Calculated density and volume per atom of crystals of space group P3m1

Below are the density and volume per atom of 9 crystals of space group P3m1. All values were calculated with PBE in VASP 6.6.1.

| crystal | density (g/cm³) | volume per atom (Å³) |
|---|---|---|
| GaIn2P3 | 4.4 | 24.57 |
| MgSn2O3 | 4.7 | 18.21 |
| In3AsPN | 5.4 | 23.78 |
| InBSb2 | 5.8 | 26.52 |
| MgHg7O8 | 9.1 | 17.76 |
| Cu9AuSn2 | 9.2 | 15.21 |
| InCoAgPd | 9.7 | 16.64 |
| Nb2WMo3 | 11.0 | 16.52 |
| NiRhRu2 | 11.4 | 13.26 |

As a tendency, crystals with a larger volume per atom showed a lower density. A counterexample was InBSb2 compared with MgSn2O3. Its volume per atom of 26.52 Å³ exceeded the 18.21 Å³ of MgSn2O3, but its density of 5.8 g/cm³ was higher than the 4.7 g/cm³ of MgSn2O3. Although the volume per atom was larger for InBSb2, its mean atomic mass of 92.3 u, against 51.6 u for MgSn2O3, made it the denser of the two. Taken as a group, the 4 crystals that contain indium averaged 22.88 Å³ in volume per atom, the remaining ones 16.19 Å³. For volume per atom, the extremes were InBSb2 at 26.52 Å³ and NiRhRu2 at 13.26 Å³.